### Density of states near the Fermi level and distance to the site's neighbours of germanium-doped crystals that contain silicon

This entry records density of states near the Fermi level and distance to the site's neighbours for 17 germanium-doped crystals that contain silicon. None of the values are measured: each comes from an r2SCAN calculation in the unnamed code.

```
crystal     crystal structure                                                             defect  DOS within 0.4 eV of the Fermi level (states/eV per atom)  mean distance to neighbours (Å)
CoNiSi4                P4/nmm                                         Ge-doped, cell of 48 atoms                                                        0.2                            2.557
CoSi2                fluorite                                         Ge-doped, cell of 24 atoms                                                        0.2                            2.521
LiRh2Si2               P4/mbm                                         Ge-doped, cell of 30 atoms                                                        0.2                            2.625
Co3NiSi8                 Pmmm                                         Ge-doped, cell of 24 atoms                                                        0.2                            2.348
Co4NiSi10                R-3m                                         Ge-doped, cell of 45 atoms                                                        0.3                            2.343
FeCo2Si               Heusler                                         Ge-doped, cell of 32 atoms                                                        0.3                            2.460
Nb2Si3C5                 P3m1                                         Ge-doped, cell of 40 atoms                                                        0.3                            2.394
ZrTi2NbSi8                 Cm                                         Ge-doped, cell of 48 atoms                                                        0.3                            2.561
ZrSi2                    Fddd                                         Ge-doped, cell of 36 atoms                                                        0.3                            2.999
ZrTiSi2                Pmn2_1                                         Ge-doped, cell of 32 atoms                                                        0.3                            2.681
TiNb2MoSi8               C222                                         Ge-doped, cell of 24 atoms                                                        0.3                            2.852
Hf2Ni2Si3                Cmcm                                         Ge-doped, cell of 28 atoms                                                        0.4                            2.367
FeSi                CsCl type                                         Ge-doped, cell of 32 atoms                                                        0.4                            2.392
La2FeCoSi2              P-4m2                                         Ge-doped, cell of 24 atoms                                                        0.5                            2.389
HfTiW2Si4                  Pm                                         Ge-doped, cell of 32 atoms                                                        0.5                            2.659
Ta2Si                    Ibam  Ge-doped, −1% biaxial strain in the (100) plane, cell of 24 atoms                                                        0.5                            2.618
Hf3Si2                 P4/mbm                                         Ge-doped, cell of 30 atoms                                                        0.6                            2.758
```

Distance to the site's neighbours and density of states near the Fermi level do not appear to be connected in any clear way across these crystals.